## Crystals of space group I4/mcm that contain tellurium, calculated elastic constant C13 and lattice parameter a

Below are elastic constant C13 and lattice parameter a of 7 crystals of space group I4/mcm that contain tellurium. All values come from PBEsol calculations in VASP.

```json
[
  {"crystal": "RbInTe2", "C13 (GPa)": 8.04, "a (Å)": 8.770},
  {"crystal": "KInTe2", "C13 (GPa)": 8.37, "a (Å)": 8.561},
  {"crystal": "GaTlTe2", "C13 (GPa)": 17.84, "a (Å)": 8.348},
  {"crystal": "InTe", "C13 (GPa)": 19.89, "a (Å)": 8.334},
  {"crystal": "NaInTe2", "C13 (GPa)": 10.36, "a (Å)": 8.219},
  {"crystal": "NaGaTe2", "C13 (GPa)": 10.77, "a (Å)": 8.093},
  {"crystal": "SrTe2", "C13 (GPa)": 20.65, "a (Å)": 6.923}
]
```

A larger lattice parameter a generally goes with a lower elastic constant C13 in this set. GaTlTe2 departs from this. Its lattice parameter a is larger than that of NaInTe2 (8.348 Å against 8.219 Å), yet its elastic constant C13 is higher (17.84 GPa against 10.36 GPa). The lattice parameter a ranges from 6.923 Å for SrTe2 to 8.770 Å for RbInTe2.